**Density, maximum zone-centre phonon frequency without LO shift and minimum optical phonon frequency of crystals that contain sulfur**

For each of 9 crystals that contain sulfur, the table shows the density, maximum zone-centre phonon frequency without LO shift and minimum optical phonon frequency. These are calculated values (PBE, VASP).

| crystal | structure | density (g/cm³) | max. phonon at Γ, no LO shift (cm⁻¹) | min. optical phonon at Γ (cm⁻¹) |
|---|---|---|---|---|
| Mg2Sn2PbS5 | I4/mmm | 4.7 | 326.95 | -105 |
| Sn2SN2 | P6_3/mmc | 6.4 | 546.68 | -72 |
| Cd2PbSe2S | I-4m2 | 5.4 | 229.49 | 20 |
| Cd4SeS3 | R3m | 4.8 | 278.59 | 30 |
| Cd2SeS | P4/mmm | 6.2 | 183.91 | 32 |
| LiCuS | P6_3/mmc | 3.8 | 352.76 | 38 |
| Mg5SeS4 | R3m | 2.3 | 395.28 | 43 |
| CdZnS2 | P-4m2 | 4.4 | 292.25 | 70 |
| K2BaS2 | P-3m1 | 2.8 | 195.14 | 73 |

By density, Sn2SN2 comes out on top with 6.4 g/cm³ and Mg5SeS4 at the bottom with 2.3 g/cm³. Crystals with a higher density tend to have a lower minimum optical phonon frequency.

Compare Cd2SeS and Mg2Sn2PbS5. The density is 6.2 g/cm³ for Cd2SeS and 4.7 g/cm³ for Mg2Sn2PbS5, so Cd2SeS has the higher density. Still, its minimum optical phonon frequency of 32 cm⁻¹ is higher than the -105 cm⁻¹ of Mg2Sn2PbS5. Averaged over the 4 crystals that contain cadmium, the density is 5.2 g/cm³. For the others it is 4.0 g/cm³.

A negative frequency in this table stands for an imaginary one. It means the structure is not stable in this form.